**Table of volume per atom and density for crystals that contain germanium**

Calculations with PET-OMAD-S in UPET gave the volume per atom and density shown below for 20 crystals that contain germanium. Mean atomic mass is derived from the formula, not from the calculations.

```
crystal	structure	volume per atom (Å³)	mean atomic mass (u)	density (g/cm³)
Si3Ge2PbC2	Cm	16.5	57.59	5.79
KGeI3	cubic perovskite	38.9	98.49	4.20
Pt4Si3Ge3	P-6m2	16.7	108.25	10.78
Cu3AgGe2S6	P1	18.8	53.01	4.69
Si10Ge5Sn	P1	21.5	47.67	3.68
La2AlPtGe2	Imm2	22.8	107.52	7.83
Zn3Pt3Ge2	R3m	16.3	115.83	11.82
ZrSiGeN4	Cm	10.9	35.42	5.37
GeSnPb5C5	Cm	19.7	107.28	9.03
GeO2	P6_422	16.4	34.88	3.53
MgGeBiP	R3m	25.3	84.22	5.53
HfSi2GeSn2N8	Pm	13.6	46.91	5.73
Si2Ge	Imm2	20.8	42.93	3.43
Si2GeC	Pmm2	15.4	35.20	3.79
Ge2Sn5C3	R3m	20.3	77.48	6.34
CoPtSiGe	Pm	13.7	88.68	10.76
Ni3PdSi3Ge	Pm	12.9	54.92	7.09
Si2GeSn3N8	Cm	11.0	42.64	6.44
Si5Ge2C3	C2	13.8	32.17	3.88
LuAuGe	P6_3mc	19.5	148.19	12.62
```

The extremes of density are 12.62 g/cm³ for LuAuGe and 3.43 g/cm³ for Si2Ge. Crystals with a higher mean atomic mass mostly have a higher density as well. The tendency does not hold for KGeI3 and Si2GeSn3N8. Although KGeI3 has the higher mean atomic mass, 98.49 u against 42.64 u, its density of 4.20 g/cm³ is lower than the 6.44 g/cm³ of Si2GeSn3N8. The lower density of KGeI3 compared with Si2GeSn3N8, despite heavier atoms, follows from a larger volume per atom: 38.9 Å³ against 11.0 Å³. Density is the ratio of mean atomic mass to volume per atom. Another deviation occurs between Si10Ge5Sn and ZrSiGeN4. The mean atomic mass is higher for Si10Ge5Sn (47.67 u) than for ZrSiGeN4 (35.42 u), whereas the density is lower for Si10Ge5Sn (3.68 g/cm³) than for ZrSiGeN4 (5.37 g/cm³). Si10Ge5Sn is less dense than ZrSiGeN4 because its atoms take up more room (21.5 Å³ against 10.9 Å³ per atom). Density is mean atomic mass over volume per atom, and the volume ratio exceeds the mass ratio. For the 4 crystals that contain platinum, the mean density is 10.30 g/cm³, compared with 5.70 g/cm³ for the others. Caveat: these results do not establish that every crystal here can be made. Some exist only on paper.